### Results for crystals of space group Cmcm that contain oxygen: band gaps

I've put the band gaps of 9 crystals of space group Cmcm that contain oxygen into the table below. The figures come from PBEsol calculations run in GPAW. The mean atomic masses come straight from the chemical formulae rather than from the calculations. As is usual with PBEsol, the calculated band gaps tend to come out smaller than the measured values.

\begin{tabular}{lrr}
\hline
crystal & band gap (eV) & mean atomic mass (u) \\
\hline
CdBiClO2 & 1.532 & 78 \\
SrCuTeO & 0.000 & 74 \\
PbZrO3 & 1.977 & 69 \\
SrCuO2 & 0.000 & 46 \\
SrO2 & 2.563 & 40 \\
Ga2O3 & 1.324 & 37 \\
CaAgPO4 & 1.895 & 35 \\
NaNbO3 & 1.777 & 33 \\
CrNiO4 & 0.000 & 29 \\
\hline
\end{tabular}

The band gap does not follow the mean atomic mass in any clear way in this set.